## A table of band gaps for crystals that contain rubidium

For 14 crystals that contain rubidium, the band gaps were calculated with r2SCAN0 in VASP, and the table gathers the results. Before these calculations, the crystal structures were relaxed with r2SCAN. Mean atomic masses are fixed by the formula alone and are not outputs of the calculations.

| crystal | mean atomic mass (u) | band gap (eV) |
|---|---|---|
| Rb2SnF6 (Fm-3m) | 45 | 9.226 |
| Rb2TiCl6 (Fm-3m) | 48 | 4.461 |
| Rb2ZrCl6 (Fm-3m) | 53 | 5.968 |
| RbGaS2 (C2/c) | 55 | 5.193 |
| Rb2SnCl6 (Fm-3m) | 56 | 4.902 |
| Rb2TeCl6 (Fm-3m) | 57 | 4.235 |
| CsRb3Ga4S8 (C2) | 58 | 5.208 |
| CsRbGa2S4 (C2) | 61 | 5.224 |
| Cs3RbGa4S8 (C2) | 64 | 5.285 |
| Rb2PbCl6 (Fm-3m) | 66 | 3.210 |
| Rb2SnBr6 (Fm-3m) | 85 | 3.278 |
| Rb2TeBr6 (Fm-3m) | 86 | 3.447 |
| Rb2SnI6 (Fm-3m) | 117 | 1.679 |
| Rb2TeI6 (Fm-3m) | 118 | 2.669 |

As a rule, though not without exceptions, the mean atomic mass is lower where the band gap is larger. One pair that goes against it is Cs3RbGa4S8 and Rb2TiCl6. Although Cs3RbGa4S8 has the larger band gap, 5.285 eV compared with 4.461 eV, its mean atomic mass of 64 u is higher than the 48 u of Rb2TiCl6. At the top stands Rb2SnF6, whose band gap of 9.226 eV is the largest in the table. At the other end lies Rb2SnI6, at 1.679 eV. Replacing one element, step by step, by the one below it in the same group lowers the band gap throughout: Rb2SnF6 9.226 eV, Rb2SnCl6 4.902 eV, Rb2SnBr6 3.278 eV, Rb2SnI6 1.679 eV.